## Point defects in crystals that contain magnesium: distance to the site's neighbours and change in volume per atom

This entry collects 7 point defects in crystals that contain magnesium. For each one, the distance to the site's neighbours and change in volume per atom were calculated with PET-OMAD-S, and the runs were done in UPET.

| crystal | crystal structure | defect | mean distance to neighbours (Å) | change in volume (%) |
|---|---|---|---|---|
| Mg2Zn2Hg3Te7 | Cm | 4.76% Sb | 2.68 | -0.12 |
| MgIn7 | Fm-3m | Al-doped, cell of 32 atoms | 3.25 | -0.15 |
| MgSiP2 | I-42d | Sb-doped, cell of 64 atoms | 2.49 | 1.12 |
| BaMg2Bi2 | P-3m1 | 8.33% Sn | 2.88 | -0.28 |
| Mg2AsCl | P3m1 | Te-doped, −1.2% biaxial strain in the (0001) plane, cell of 36 atoms | 2.68 | 1.37 |
| Mg | fcc | Cu-doped, cell of 27 atoms | 3.06 | -2.29 |
| MgZn3O4 | Amm2 | Bi-doped, cell of 32 atoms | 2.25 | 2.61 |

The largest distance to the site's neighbours in the table belongs to Al-doped MgIn7, at 3.25 Å. At the other end, Bi-doped MgZn3O4 has the smallest distance to the site's neighbours, at 2.25 Å. There is a general tendency for a larger distance to the site's neighbours to go with a smaller change in volume per atom. Do not expect it to hold for every pair. The trend does not hold for Al-doped MgIn7 compared with BaMg2Bi2 with 8.33% Sn. Although Al-doped MgIn7 has the larger distance to the site's neighbours, 3.25 Å against 2.88 Å, its change in volume per atom of -0.15 % is larger than the -0.28 % of BaMg2Bi2 with 8.33% Sn.